The table gives elastic constant C13 and Drude plasma energy for 11 crystals of space group P3m1, calculated with r2SCAN in the unnamed plane-wave code.

```
crystal   C13 (GPa)  Drude plasma energy (eV)
GaCuAg           74                      8.64
AlCuAg           73                      7.78
TaNbMo          181                      7.19
TaMoN           261                      6.75
CuAgRu          104                      6.19
NbMoSi          167                      6.08
GaNiCu          106                      5.97
CuAgRhIr        120                      5.86
Al3NiCu          59                      5.63
Ta3WC2          171                      4.68
Zr2MoC2N        161                      3.13
```

Elastic constant C13 and Drude plasma energy show no clear relation in this table. At the ends of the elastic constant C13 range stand Al3NiCu, with 59 GPa, and TaMoN, with 261 GPa.